For 11 crystals of space group Cm, the maximum atomic spin moment and density of states near the Fermi level were computed at the r2SCAN level with VASP. The results are collected in the table. The geometries used here had been relaxed with PBEsol.

| crystal | max. spin moment of an atom (μB) | DOS within 0.2 eV of the Fermi level (states/eV per atom) |
|---|---|---|
| Co4Ni2Ru | 1.939 | 1.0 |
| CoNiPt2 | 2.083 | 0.9 |
| Fe3CoNi3 | 2.866 | 0.8 |
| CoNi2Ag3 | 1.973 | 0.7 |
| Fe3CoPt3 | 3.099 | 0.7 |
| CoNi2Cu3 | 1.895 | 0.6 |
| AlCo | 1.323 | 0.6 |
| CoCu5Pt | 1.867 | 0.4 |
| FeNi3B4 | 1.487 | 0.3 |
| FePt3B4 | 1.282 | 0.3 |
| NbVSe5 | 1.207 | 0.3 |

A close match in the maximum atomic spin moment is found between Co4Ni2Ru and CoNi2Ag3 (1.939 μB and 1.973 μB). Their densities of states near the Fermi level, 1.0 states/eV per atom and 0.7 states/eV per atom, are clearly apart. Crystals with a larger maximum atomic spin moment tend to have a higher density of states near the Fermi level as well.

Against this trend, the density of states near the Fermi level of Fe3CoPt3 (0.7 states/eV per atom) is lower than that of Co4Ni2Ru (1.0 states/eV per atom), even though the maximum atomic spin moment of Fe3CoPt3 (3.099 μB) is larger than that of Co4Ni2Ru (1.939 μB). Averaged over the 8 crystals that contain cobalt, the density of states near the Fermi level is 0.7 states/eV per atom. For the other crystals the average is 0.3 states/eV per atom.